## Calculated density, band gap and volume per atom of crystals of 5 elements

This table gives density, band gap and volume per atom for 8 crystals of 5 elements. None of these values are measured. They come from PBE calculations carried out in GPAW. The mean atomic mass in the table is not a result of the calculations. It follows directly from the formula.

| crystal | structure | density (g/cm³) | mean atomic mass (u) | band gap (eV) | volume per atom (Å³) |
|---|---|---|---|---|---|
| HfSiGeSnO8 | Imm2 | 6.74 | 44 | 1.7 | 10.80 |
| Hf4Ti2SiGeO16 | Pmmm | 7.12 | 49 | 1.5 | 11.34 |
| ZnCuPd2Ir4B4 | P1 | 12.89 | 96 | 0.0 | 12.39 |
| CdSiGeSnO7 | P1 | 5.18 | 40 | 2.1 | 12.93 |
| BaSrZrHfO6 | I-4 | 6.74 | 59 | 3.6 | 14.56 |
| Ba2Pd4SbAsP2 | I4mm | 6.96 | 96 | 0.0 | 22.89 |
| NaLi2TiCuSe4 | P-42m | 3.39 | 52 | 1.6 | 25.28 |
| Sn2Pb2TeSe2S | Pmmm | 6.85 | 121 | 0.0 | 29.39 |

The density is highest for ZnCuPd2Ir4B4 (12.89 g/cm³) and lowest for NaLi2TiCuSe4 (3.39 g/cm³). Crystals with a larger band gap mostly have a lower density, though this is a tendency and not a strict rule. Compare BaSrZrHfO6 with NaLi2TiCuSe4. Although BaSrZrHfO6 has the larger band gap (3.6 eV versus 1.6 eV), its density of 6.74 g/cm³ is higher than the 3.39 g/cm³ of NaLi2TiCuSe4. One should expect band gaps from PBE to be smaller than measured band gaps. Whether all of these crystals can be made is not something these calculations show, and some of them exist only on paper.